**Distance to the site's neighbours, gap between filled and empty levels and change in volume per atom of point defects in crystals that contain oxygen**

I ran r2SCAN calculations in the unnamed plane-wave code for 9 point defects in crystals that contain oxygen, and the table collects their distance to the site's neighbours, gap between filled and empty levels and change in volume per atom.

| crystal | crystal structure | defect | mean distance to neighbours (Å) | gap between filled and empty levels (eV) | change in volume (%) |
|---|---|---|---|---|---|
| Ca3GeO | Pm-3m | As-doped, cell of 40 atoms | 3.35 | 0.00 | -0.395 |
| RbReO4 | I4_1/a | Tc-doped, cell of 48 atoms | 1.72 | 4.13 | -0.062 |
| Ta2O5 | Pmmn | 25% Zr | 2.09 | 0.00 | 3.369 |
| Y2O3 | Ia-3 | Pd-doped, cell of 40 atoms | 2.20 | 1.19 | -1.224 |
| BaTiO3 | R3m | Y-doped, cell of 35 atoms | 2.75 | 0.00 | -3.092 |
| TiO2 | P4_2/mnm | Sn-doped, cell of 24 atoms | 2.04 | 2.26 | 2.074 |
| HfO2 | P2_1/c | Rh-doped, cell of 24 atoms | 2.15 | 0.53 | -0.491 |
| CaCdC2O6 | R-3 | Ag-doped, cell of 40 atoms | 2.34 | 0.00 | -0.685 |
| GdBi2ClO4 | P4/mmm | 12.5% Sn, −3% biaxial strain in the (001) plane | 2.08 | 0.94 | -0.572 |

Where the gap between filled and empty levels is larger, the distance to the site's neighbours is usually smaller. One exception is Pd-doped Y2O3: its gap between filled and empty levels is larger than that of Ta2O5 with 25% Zr (1.19 eV against 0.00 eV), yet its distance to the site's neighbours is larger (2.20 Å against 2.09 Å).